## Density and mean nearest-neighbour distance of crystals of space group I4/mmm

I calculated the density and mean nearest-neighbour distance of 8 crystals of space group I4/mmm with LAK, using VASP 6.6.1, and collect the results in the table below. The mean atomic mass follows from the formula and does not depend on the calculations.

| crystal | density (g/cm³) | mean nearest-neighbour distance (Å) | mean atomic mass (u) |
|---|---|---|---|
| Cs2Cd2Br5Cl | 4.50 | 2.98 | 92.6 |
| CoPtMo2 | 12.77 | 2.68 | 111.5 |
| MoSi2 | 6.22 | 2.60 | 50.7 |
| Bi2TeO2 | 8.94 | 2.60 | 115.5 |
| Bi2SeO2 | 8.98 | 2.55 | 105.8 |
| Bi2SO2 | 8.63 | 2.52 | 96.4 |
| YNi2Si2 | 5.75 | 2.47 | 52.5 |
| Ti2WN3 | 8.90 | 2.14 | 53.6 |

In this set, the density is highest for CoPtMo2 and lowest for Cs2Cd2Br5Cl, at 12.77 g/cm³ and 4.50 g/cm³ respectively. As a rule, though not without exception, a crystal with a higher density also has a higher mean atomic mass here. The trend breaks down for MoSi2 relative to Cs2Cd2Br5Cl. Its density is higher, at 6.22 g/cm³ against 4.50 g/cm³, but its mean atomic mass is lower, at 50.7 u against 92.6 u. Despite its heavier atoms, Cs2Cd2Br5Cl has the lower density, because its atoms take up more room than those of MoSi2 (34.166 Å³ against 13.547 Å³ per atom). A similar density does not imply a similar mean atomic mass here. The density of Bi2TeO2 is 8.94 g/cm³ and that of Ti2WN3 is 8.90 g/cm³, but their mean atomic masses are 115.5 u and 53.6 u.